### Crystals that contain indium: calculated band gaps

For 9 crystals that contain indium, the band gaps were calculated with LDA, using VASP 6.6.1, and are summarised in the table. All calculations were performed on structures relaxed with PBE. Unlike the other values, the mean atomic mass was not calculated but taken from the formula.

```
crystal	mean atomic mass (u)	band gap (eV)
Al3In3Co2CuAu (Pm)	80	0.0
InCuO (C2/m)	65	0.0
Al3In5P4N4 (P3m1)	52	0.0
LiInO (C2/m)	46	0.0
Y2Sc2InN5 (I4/mmm)	45	0.2
InAlN2 (P3m1)	42	0.9
InAlN2 (Pmc2_1)	42	1.3
In2SiGeO7 (Cm)	40	2.1
GaInSiGeO7 (P1)	36	2.4
```

The band gap and the mean atomic mass tend to move in opposite directions, a larger band gap usually being accompanied by a lower mean atomic mass.